### Crystals of space group Cm: longitudinal speed of sound, estimated Vickers hardness and density

Each row gives longitudinal speed of sound, estimated Vickers hardness and density for one of 7 crystals of space group Cm. The numbers were calculated with MACE-MPA-0, using MACE.

```
crystal     longitudinal speed of sound (km/s)  estimated Vickers hardness (GPa)  density (g/cm³)
Al3In2As4N                                 5.0                                 4             4.59
Ga4Sb2AsP                                  4.4                                 5             5.07
Si13Ge                                     7.7                                 7             2.52
Al5GaP3N3                                  7.3                                 7             3.12
Ga7InAs3P5                                 5.3                                 6             4.52
Si3GeSn2                                   4.8                                 4             4.30
Al4As2PN                                   6.3                                 5             3.34
```

The longitudinal speed of sound and the density tend to move in opposite directions. Al3In2As4N and Si3GeSn2 go against this tendency. Al3In2As4N has the higher longitudinal speed of sound (5.0 km/s against 4.8 km/s), but its density is higher (4.59 g/cm³ against 4.30 g/cm³). Of all entries, Ga4Sb2AsP has the highest density, 5.07 g/cm³. Si13Ge has the lowest one, 2.52 g/cm³.